## Calculated lattice parameter a, density, band gap and formation energy of crystals of space group P3m1 that contain selenium

The values in the table below are the lattice parameter a, density, band gap and formation energy of 7 crystals of space group P3m1 that contain selenium, calculated with MS2 using GPAW.

```
crystal    a (Å)  density (g/cm³)  band gap (eV)  formation energy (eV/atom)
Pb3TeSeS   4.358            8.136            0.4                      -0.457
Cd2HgSeS2  4.220            5.918            0.3                      -0.484
Cd2TeSe    4.454            5.722            0.6                      -0.472
MgCdSe2    4.271            4.471            1.8                      -0.970
MgCd2SeS2  4.170            4.256            1.9                      -0.901
MgZnSe2    4.098            4.211            2.1                      -0.993
MgBeSe2    3.893            3.695            3.4                      -1.035
```

- No crystal in the table has a lattice parameter a above that of Cd2TeSe, which is 4.454 Å, or below that of MgBeSe2, which is 3.893 Å.
- The lattice parameter a and the formation energy broadly go together here, so that a larger lattice parameter a usually comes with a higher formation energy.
- An example that does not follow the pattern is Cd2TeSe, whose lattice parameter a of 4.454 Å exceeds the 4.358 Å of Pb3TeSeS, while the formation energy of Cd2TeSe (-0.472 eV/atom) is lower than that of Pb3TeSeS (-0.457 eV/atom).